Calculated mean nearest-neighbour distance and electron affinity in sheets that contain bromine

This table covers 16 sheets that contain bromine. For each crystal it gives mean nearest-neighbour distance and electron affinity, as calculated with r2SCAN+D3(BJ) in VASP.

| crystal | form | mean nearest-neighbour distance (Å) | electron affinity (eV) |
|---|---|---|---|
| BiBrO | 2 layers | 2.61 | 4.773 |
| Bi2BrClO2 | 2 layers | 2.58 | 4.696 |
| ZrBrN | 3 layers | 2.35 | 4.468 |
| NbSeSBr2 | single layer | 2.46 | 4.324 |
| ZrPbBr6 | 3 layers | 2.69 | 4.242 |
| La2GeBr2 | 3 layers | 3.07 | 4.239 |
| BiBr3 | 2 layers | 2.88 | 4.131 |
| InBr3 | single layer | 2.69 | 4.059 |
| MoTe4Br | single layer | 2.76 | 4.042 |
| NbS2Br2 | 2 layers | 2.39 | 3.992 |
| IrBr3 | single layer | 2.50 | 3.943 |
| SbBr3 | 4 layers | 2.61 | 3.927 |
| CdBr2 | turned 180°, Br over Cd | 2.79 | 3.859 |
| Zn2PBr | 2 layers | 2.35 | 3.762 |
| AuBr | single layer | 2.48 | 3.207 |
| Mg4I5Br3 | 2 layers | 2.78 | 2.417 |

Compare MoTe4Br and Mg4I5Br3. Their mean nearest-neighbour distance is almost equal: 2.76 Å and 2.78 Å. Their electron affinity is not: 4.042 eV and 2.417 eV. The electron affinity does not follow the mean nearest-neighbour distance in any clear way here.